Calculations with MACE-MPA-0+D3(BJ) in MACE give the mean nearest-neighbour distance and density of the 18 crystals that contain gold listed below. Mean atomic masses are given by the formula of each crystal and are not results of the calculations.

| crystal | structure | mean nearest-neighbour distance (Å) | density (g/cm³) | mean atomic mass (u) |
|---|---|---|---|---|
| Li3AuH4O4 | Cm | 1.3305 | 4.402 | 23.82 |
| Au2SO4 | Fddd | 1.6730 | 6.898 | 70.00 |
| AgAuBr2O8 | R3m | 1.7790 | 3.068 | 49.39 |
| AgAuI2O8 | R3m | 1.8744 | 2.910 | 57.22 |
| In2CuAuO4 | C2/m | 2.0120 | 7.883 | 69.27 |
| ScAuF4 | Cmmm | 2.0919 | 5.074 | 52.99 |
| InAuF4 | Cmmm | 2.1564 | 6.074 | 64.63 |
| Al2CuAuS4 | I-4 | 2.2943 | 4.736 | 55.34 |
| AuCl3 | P2_1/c | 2.3030 | 4.665 | 75.83 |
| AuBr | P4_2/ncm | 2.4818 | 8.374 | 138.44 |
| CuAuICl | Pmm2 | 2.4934 | 6.754 | 105.72 |
| NbAu3Se4 | P-43m | 2.5605 | 8.004 | 124.96 |
| NbAu3Te3Se | R3m | 2.5955 | 8.693 | 143.20 |
| AuI | P4_2/ncm | 2.6485 | 8.505 | 161.94 |
| NaAuICl | Pmm2 | 2.6819 | 5.878 | 95.58 |
| CsAuBr3 | I4/mmm | 2.7837 | 5.442 | 113.92 |
| RbAuTe | Pmma | 2.9720 | 6.311 | 136.68 |
| Cs3AuGe4 | Pmmn | 2.9845 | 5.119 | 110.78 |

Crystals with a larger mean nearest-neighbour distance mostly have a higher mean atomic mass as well. Compare NaAuICl with AuBr: a larger mean nearest-neighbour distance for NaAuICl (2.6819 Å against 2.4818 Å) comes with a lower mean atomic mass (95.58 u against 138.44 u).

Nearly the same mean nearest-neighbour distance does not mean the same mean atomic mass, as AuI (2.6485 Å, 161.94 u) and NaAuICl (2.6819 Å, 95.58 u) show. The largest mean nearest-neighbour distance belongs to Cs3AuGe4 (2.9845 Å), the smallest mean nearest-neighbour distance to Li3AuH4O4 (1.3305 Å).